**Layer spacing and mean nearest-neighbour distance across sheets that contain antimony**

The table below lists the layer spacing and mean nearest-neighbour distance of 16 sheets that contain antimony, all calculated with PET-OMAD-S+D3(BJ) in UPET 0.3.1.

```
crystal,form,layer spacing (Å),mean nearest-neighbour distance (Å)
Sb2S3,3 layers,8.874,2.68
BiSbS3,2 layers,8.912,2.68
Sb4SeS5,3 layers,8.937,2.68
BiSbSe3,3 layers,9.262,2.83
Sb2TeSe2,"parallel, Se over Te",9.346,2.84
BiSbTeSe2,3 layers,9.367,2.87
Bi2Sb2Te3S3,2 layers,9.371,2.79
Sb4Te3S3,2 layers,9.507,2.74
Sb2Te2Se,2 layers,9.575,2.92
BiSbTe2Se,3 layers,9.634,2.98
BiSb3Te4Se2,2 layers,9.636,2.95
BiSbTe2S,"parallel, Te over Sb",9.694,2.92
Bi3SbTe3Se3,2 layers,9.725,2.89
BiSb3Te6,2 layers,9.802,2.99
Bi2Sb4Te9,2 layers,9.815,3.00
BiSbTe3,"parallel, Te over Sb",10.182,3.01
```

On the whole, layer spacing and mean nearest-neighbour distance rise together here. Where the layer spacing is larger, the mean nearest-neighbour distance is usually larger as well. Compare Sb4Te3S3 with Sb2TeSe2. Although Sb4Te3S3 has the larger layer spacing, 9.507 Å against 9.346 Å, its mean nearest-neighbour distance of 2.74 Å is smaller than that of Sb2TeSe2, 2.84 Å.